A table of minimum direct gaps for crystals of space group C2/m

Using GPAW with PBE0@PBE, the minimum direct gaps were calculated for 16 crystals of space group C2/m. The table below shows what came out. These calculations did not relax the structures themselves. The structures had already been relaxed with PBEsol. The mean atomic mass is not a result of the calculations. It follows directly from the chemical formula.

| crystal | minimum direct gap (eV) | mean atomic mass (u) |
|---|---|---|
| InBiO3 | 3.7 | 74.36 |
| Ga4SiO8 | 5.2 | 33.46 |
| NaTlSb2Te4 | 1.5 | 122.66 |
| CdSnO3 | 3.0 | 55.82 |
| LiAu7O4 | 2.1 | 120.81 |
| Zr3GeO8 | 4.8 | 39.52 |
| In2Si2O7 | 5.5 | 36.16 |
| Ga4SnO8 | 4.7 | 40.43 |
| Na2CdSnSe4 | 1.7 | 74.12 |
| Zn2As2O7 | 4.9 | 35.69 |
| Ga2O3 | 4.8 | 37.49 |
| GeSn3O8 | 3.4 | 46.40 |
| ZrO2 | 7.4 | 41.07 |
| BaSn2PbS4 | 1.8 | 88.77 |
| Hf3GeO8 | 5.0 | 61.34 |
| Ga4GeO8 | 4.8 | 36.89 |

As a rule, crystals with a larger minimum direct gap have a lower mean atomic mass, though the rule does not hold in every case. We can see an exception when we compare ZrO2 with Zn2As2O7. ZrO2 has the larger minimum direct gap (7.4 eV against 4.9 eV), and yet its mean atomic mass of 41.07 u is higher than the 35.69 u of Zn2As2O7. The crystal with the largest minimum direct gap is ZrO2 (7.4 eV), and the one with the smallest minimum direct gap is NaTlSb2Te4 (1.5 eV).